Below are change in volume per atom, density of states near the Fermi level and distance to the site's neighbours of 8 point defects in crystals that contain antimony, all computed with PBEsol in the unnamed code.

\begin{tabular}{lrrrrr}
\hline
crystal & crystal structure & defect & change in volume (\%) & DOS within 0.4 eV of the Fermi level (states/eV per atom) & mean distance to neighbours (Å) \\
\hline
Ga3In2Sb5 & R3m & 20\% Ge & -4.48 & 0.2 & 2.575 \\
Pa3Sb4 & I-43d & 16.7\% Zr & -1.86 & 1.9 & 3.052 \\
ScPd6Sb & P4/mmm & Ge-doped, cell of 32 atoms & -1.00 & 0.4 & 2.769 \\
Ga4In2Sb5As & Pm & 20\% Sn & -0.59 & 0.2 & 2.740 \\
Ga2SbAs & R3m & Se-doped, cell of 32 atoms & -0.29 & 0.1 & 2.575 \\
Ni9Sn2Sb & P4/mmm & Pt-doped, cell of 48 atoms & 1.00 & 0.6 & 2.658 \\
Cu2Sb & P4/nmm & 25\% Pb & 1.33 & 0.3 & 2.794 \\
Cu3SbSe4 & I-42m & 16.7\% Pb & 6.65 & 0.5 & 2.872 \\
\hline
\end{tabular}

Distance to the site's neighbours and change in volume per atom are not clearly related in these data. Change in volume per atom ranges from -4.48 % for Ga3In2Sb5 with 20% Ge to 6.65 % for Cu3SbSe4 with 16.7% Pb.